The table below lists the transverse speed of sound, elastic constant C11, c-axis lattice thermal conductivity at 300 K and c-axis thermal expansion coefficient at 300 K of 11 crystals of three elements, calculated with PBEsol in VASP.

| crystal | transverse speed of sound (km/s) | C11 (GPa) | c-axis lattice thermal conductivity at 300 K (W/(m K)) | c-axis thermal expansion coefficient at 300 K (×10⁻⁶/K) |
|---|---|---|---|---|
| B2PN (P-4m2) | 8.18 | 515.93 | 116.7 | 2 |
| Al2GaN3 (P3m1) | 5.18 | 389.45 | 78.2 | 3 |
| Ga2InN3 (P3m1) | 3.51 | 286.57 | 48.8 | 3 |
| Al2BP3 (P3m1) | 4.69 | 166.55 | 28.0 | 0 |
| Al4AsP3 (P3m1) | 3.95 | 146.00 | 26.3 | 3 |
| CaMg2N2 (P-3m1) | 5.11 | 223.44 | 11.6 | 18 |
| Zn2CdS3 (P3m1) | 2.43 | 109.84 | 9.5 | 4 |
| MgZnO2 (R-3m) | 4.03 | 311.34 | 9.0 | 12 |
| LiNbO2 (P6_3/mmc) | 4.35 | 445.97 | 5.0 | 18 |
| SrClF (P4/nmm) | 2.56 | 93.32 | 2.0 | 13 |
| InTlS2 (R-3m) | 1.93 | 91.54 | 1.1 | 35 |

The highest c-axis lattice thermal conductivity at 300 K in the table belongs to B2PN, at 116.7 W/(m K). The lowest belongs to InTlS2, at 1.1 W/(m K). A larger c-axis thermal expansion coefficient at 300 K generally goes together with a lower c-axis lattice thermal conductivity at 300 K in this table. The tendency does not hold for Al2GaN3 and Al2BP3. Although the c-axis thermal expansion coefficient at 300 K of Al2GaN3 is larger (3 ×10⁻⁶/K, compared with 0 ×10⁻⁶/K), its c-axis lattice thermal conductivity at 300 K of 78.2 W/(m K) is higher than the 28.0 W/(m K) of Al2BP3. Another exception concerns CaMg2N2 and MgZnO2. Of the two, CaMg2N2 has the larger c-axis thermal expansion coefficient at 300 K, 18 ×10⁻⁶/K as opposed to 12 ×10⁻⁶/K. Its c-axis lattice thermal conductivity at 300 K, however, is higher than that of MgZnO2, at 11.6 W/(m K) against 9.0 W/(m K).